## Net spin moment per atom and volume per atom in crystals of space group R-3m

The table below lists the net spin moment per atom and volume per atom of 12 crystals of space group R-3m, all of which I calculated with r2SCAN+rVV10 in VASP 6.6.1.

\begin{tabular}{lrr}
\hline
crystal & net moment per atom (μB) & volume per atom (Å³) \\
\hline
TaVO4 & 0.333 & 9.7 \\
CoCl2 & 1.000 & 20.4 \\
Li3VNi3O8 & 0.267 & 9.0 \\
TiTaO4 & 0.167 & 9.9 \\
Li3Ni3RuO8 & 0.287 & 9.2 \\
Ni3Pd & 0.657 & 11.8 \\
Lu2Al3Fe & 0.416 & 18.2 \\
NiCl2 & 0.667 & 19.5 \\
FeCl2 & 1.333 & 20.6 \\
NiBr2 & 0.667 & 23.4 \\
FeNi3 & 1.232 & 10.8 \\
Y2Al3Fe & 0.414 & 19.3 \\
\hline
\end{tabular}

A larger volume per atom mostly goes with a larger net spin moment per atom in this table. Compare Y2Al3Fe and FeNi3. Although the volume per atom of Y2Al3Fe (19.3 Å³) is larger than that of FeNi3 (10.8 Å³), the net spin moment per atom of Y2Al3Fe (0.414 μB) is smaller than that of FeNi3 (1.232 μB). TiTaO4 and Li3Ni3RuO8 depart from the tendency as well. Although TiTaO4 has the larger volume per atom of the two (9.9 Å³ versus 9.2 Å³), its net spin moment per atom (0.167 μB) is smaller than that of Li3Ni3RuO8 (0.287 μB). I compared the 4 crystals that contain oxygen with the remainder. Their mean net spin moment per atom is 0.264 μB, that of the others 0.798 μB. Of the crystals listed, FeCl2 has the largest net spin moment per atom, 1.333 μB, and TiTaO4 the smallest, 0.167 μB.